The table covers 10 crystals of space group R-3m. Its columns give the density and mean nearest-neighbour distance. Every value comes from a calculation with PET-OMAD-S in UPET 0.3.1.

| crystal | density (g/cm³) | mean nearest-neighbour distance (Å) |
|---|---|---|
| Zr5SiN8 | 5.664 | 2.044 |
| YMg2B6 | 3.588 | 2.057 |
| MgZn3O4 | 6.135 | 2.122 |
| Zr4HfO10 | 7.236 | 2.185 |
| Zr4CN3 | 7.232 | 2.282 |
| ScAlAs2 | 4.838 | 2.646 |
| Ga2TeS | 5.924 | 2.712 |
| TiPt | 13.277 | 2.743 |
| GaAuTe2 | 9.184 | 2.863 |
| Bi4Se3 | 8.611 | 2.954 |

In most pairs of crystals, the one with the higher density also has the larger mean nearest-neighbour distance. Check MgZn3O4 and ScAlAs2 for yourself. MgZn3O4 has the higher density (6.135 g/cm³, against 4.838 g/cm³ for ScAlAs2), yet its mean nearest-neighbour distance (2.122 Å) is smaller than that of ScAlAs2 (2.646 Å). Zr4HfO10 and Ga2TeS form another exception. Zr4HfO10 has the higher density, 7.236 g/cm³ against 5.924 g/cm³. Its mean nearest-neighbour distance is nonetheless smaller, 2.185 Å against 2.712 Å.